### Lattice parameter a, estimated Vickers hardness and Poisson's ratio for crystals of space group P-42m

I calculated the lattice parameter a, estimated Vickers hardness and Poisson's ratio for 6 crystals of space group P-42m with GFN1-xTB, using tblite 0.8.0, and list the results below.

| crystal | a (Å) | estimated Vickers hardness (GPa) | Poisson's ratio |
|---|---|---|---|
| SiGe5C2 | 5.25 | 6.9 | 0.295 |
| Si2Ge5C | 5.50 | 5.7 | 0.307 |
| Al2GaBAs4 | 5.42 | 5.3 | 0.305 |
| Ga4SbAsP2 | 5.80 | 4.5 | 0.297 |
| Al4SbAsP2 | 5.63 | 3.6 | 0.327 |
| In4AsP2N | 5.79 | 3.0 | 0.360 |

Where the Poisson's ratio is higher, the estimated Vickers hardness tends to be lower. Si2Ge5C goes against this. Its Poisson's ratio is higher than that of Ga4SbAsP2 (0.307 against 0.297), yet its estimated Vickers hardness is higher (5.7 GPa against 4.5 GPa). The 3 crystals that contain phosphorus have a mean Poisson's ratio of 0.328, against 0.302 for the others.